# Mean nearest-neighbour distance and density for a set of crystals of space group Pm

Below are 14 crystals of space group Pm with their mean nearest-neighbour distance and density. The values come from calculations with SevenNet-0+D3(BJ), run in SevenNet. The mean atomic mass is not a calculated result. It follows from the formula.

| crystal | mean nearest-neighbour distance (Å) | density (g/cm³) | mean atomic mass (u) |
|---|---|---|---|
| Al3GaAs2P2 | 2.3762 | 3.5 | 45.31 |
| AlGa3B2P6 | 2.1334 | 3.6 | 36.97 |
| Al5Ga3N8 | 1.8986 | 4.4 | 28.51 |
| Al4GaInN6 | 1.9142 | 4.6 | 31.38 |
| Ta3NbAs4O20 | 1.7562 | 4.6 | 44.84 |
| Al2InN3 | 1.9388 | 4.8 | 35.13 |
| MgZn3O4 | 1.9812 | 4.9 | 35.56 |
| TaNbO5 | 1.9430 | 5.9 | 50.55 |
| YScAl2In2N6 | 2.1805 | 6.1 | 41.79 |
| KLaHfTiO6 | 2.1048 | 6.4 | 50.04 |
| Bi2Sb2TeSe2S3 | 2.7662 | 6.6 | 104.32 |
| InBi2SbTe4S2 | 2.8703 | 6.9 | 122.91 |
| LaLuY2O6 | 2.2603 | 7.0 | 58.77 |
| Bi4Te3Se3 | 2.9084 | 8.2 | 145.56 |

Crystals with a larger mean nearest-neighbour distance mostly have a higher mean atomic mass. YScAl2In2N6 is an exception. Its mean nearest-neighbour distance is larger than that of TaNbO5 (2.1805 Å against 1.9430 Å). But its mean atomic mass is lower: 41.79 u against 50.55 u. The mean nearest-neighbour distance ranges from 1.7562 Å for Ta3NbAs4O20 to 2.9084 Å for Bi4Te3Se3.